## Computed mean nearest-neighbour distance, band gap and density, crystals that contain aluminium

Calculated values of mean nearest-neighbour distance, band gap and density follow for 10 crystals that contain aluminium. Method: r2SCAN+D3(BJ). Program: unnamed code.

| crystal | structure | mean nearest-neighbour distance (Å) | band gap (eV) | density (g/cm³) |
|---|---|---|---|---|
| ScAlN2 | Cm | 2.075 | 1.20 | 4.2 |
| ScAlIn2O6 | Cm | 1.974 | 3.13 | 5.7 |
| ScAlN2 | R-3m | 2.106 | 1.16 | 4.3 |
| AlGaCu2Te4 | I-4 | 2.576 | 1.00 | 5.7 |
| Ti4Al5Ag | P4/mmm | 2.801 | 0.00 | 4.6 |
| Al5W | R32 | 2.700 | 0.00 | 5.9 |
| Al4Se3S3 | P2/m | 2.399 | 1.04 | 3.7 |
| Al2GaInO6 | R3 | 1.912 | 4.06 | 5.7 |
| NbAlO4 | Pbcn | 1.879 | 3.23 | 5.1 |
| AlGa2BP4 | Pmm2 | 2.098 | 1.21 | 2.9 |

Among the crystals, the 3 that contain oxygen average 3.47 eV in band gap. The others average 0.80 eV. On the whole, the mean nearest-neighbour distance is smaller where the band gap is larger. One exception: Al2GaInO6 has a larger band gap than NbAlO4, 4.06 eV against 3.23 eV, but a larger mean nearest-neighbour distance, 1.912 Å against 1.879 Å.